Calculations with PBE+D3 in SIESTA were carried out for 15 crystals of space group R3m, and the resulting minimum direct gap, elastic constant C11 and shear modulus are collected in the table.

```
crystal    minimum direct gap (eV)  C11 (GPa)  shear modulus (GPa)
NaAgBrCl                      2.56      42.35                  9.2
Mg2PBr                        0.49      63.36                  9.7
BaCaCl2F2                     5.98      63.48                  7.7
Mg2PI                         1.17      64.42                  9.9
Mg2PCl                        0.28      72.09                 11.4
GaInSe2                       0.24      74.61                 16.0
Cd2SeS                        0.82      82.20                 14.8
Mg2SeS                        2.78      82.48                 17.2
GaInS2                        0.88      84.31                 18.5
MgHgS2                        0.93      84.83                 14.6
BiSbTe2Se                     0.23      85.69                 24.9
Sb2TeSeS                      0.50      88.64                 24.6
MgZnSe2                       1.80      89.36                 19.3
Al5As3P2                      2.20     141.19                 43.0
Al2AsP                        2.22     141.34                 43.2
```

The lowest shear modulus is obtained for BaCaCl2F2 (7.7 GPa) and the highest shear modulus for Al2AsP (43.2 GPa). Where a crystal has a higher shear modulus than another, its elastic constant C11 is in most cases higher as well. Exceptions exist, such as GaInSe2 compared with MgHgS2. The shear modulus of GaInSe2 (16.0 GPa) is higher than that of MgHgS2 (14.6 GPa), but its elastic constant C11 (74.61 GPa) is lower than 84.83 GPa. Replacing one element by heavier members of the same group does not shift the shear modulus in one direction all the way, as shown by Mg2PCl 11.4 GPa, Mg2PBr 9.7 GPa, Mg2PI 9.9 GPa. A mean shear modulus of 9.4 GPa is obtained for the 3 crystals that contain chlorine, compared with 21.3 GPa for the others.

Calculations of this kind do not show whether all of these crystals can actually be made, and some of them exist only on paper.